### Crystals that contain carbon: effective hole mass and band gap

Below are the effective hole mass and band gap of 6 crystals that contain carbon. Each value was computed with PBEsol+D3 in GPAW 26.7.0. All calculations used structures previously relaxed with HSE06+D3.

```
crystal      hole mass (mₑ)  band gap (eV)
CS2 (Pbcn)            1.542            3.2
CO2 (Pnma)            4.328            7.7
CS2 (Pnma)            2.333            3.3
Se2C (Pnma)           1.688            2.5
CS2 (Cmce)            1.703            3.4
Te2C (Pnma)           0.817            1.2
```

CO2 has the largest effective hole mass in the table (4.328 mₑ). The smallest effective hole mass is found for Te2C (0.817 mₑ). With some exceptions, the crystals with larger band gaps are also those with larger effective hole masses. Compare CS2 (Pbcn) (band gap 3.2 eV, effective hole mass 1.542 mₑ) with Se2C (band gap 2.5 eV, effective hole mass 1.688 mₑ). The band gap is larger for CS2 (Pbcn), but the effective hole mass is smaller, contrary to the tendency. With PBEsol+D3, calculated band gaps usually come out smaller than measured values.